### Cadmium-doped crystals and their maximum gap near the Fermi level and substitution energy

Here we have 7 cadmium-doped crystals, and for each of them the maximum gap near the Fermi level and substitution energy as calculated with r2SCAN+rVV10. The calculations were run in VASP.

| crystal | crystal structure | defect | max. gap near the Fermi level (eV) | substitution energy (eV) |
|---|---|---|---|---|
| SnS2 | CdI2 type | Cd-doped, cell of 27 atoms | 1.4 | 2.2 |
| MoO3 | P2_1/m | Cd-doped, cell of 32 atoms | 0.9 | 10.3 |
| GeSe | Pnma | Cd-doped, cell of 32 atoms | 0.9 | -0.3 |
| GeBi2Te4 | R-3m | Cd-doped, cell of 28 atoms | 0.9 | 0.2 |
| BiSb5Te6Se3 | Cm | Cd-doped, cell of 30 atoms | 0.5 | -0.3 |
| GeSb4Te7 | P-3m1 | Cd-doped, cell of 48 atoms | 0.4 | -0.4 |
| Ge2Sb4Te7Se | Cm | Cd-doped, cell of 28 atoms | 0.3 | -0.5 |

If we compare the maximum gap near the Fermi level with the substitution energy, we find that the two rise together for the most part. Cd-doped SnS2 does not fit this tendency: its maximum gap near the Fermi level is larger than that of Cd-doped MoO3 (1.4 eV against 0.9 eV), yet its substitution energy is lower (2.2 eV against 10.3 eV). Averaged over the 4 crystals that contain germanium, the substitution energy comes to -0.2 eV. For the remaining crystals the mean is 4.1 eV. The highest substitution energy in the table belongs to Cd-doped MoO3, at 10.3 eV, and the lowest to Cd-doped Ge2Sb4Te7Se, at -0.5 eV. Here the defects are neutral, and the energies refer to exchange of atoms with the pure elements.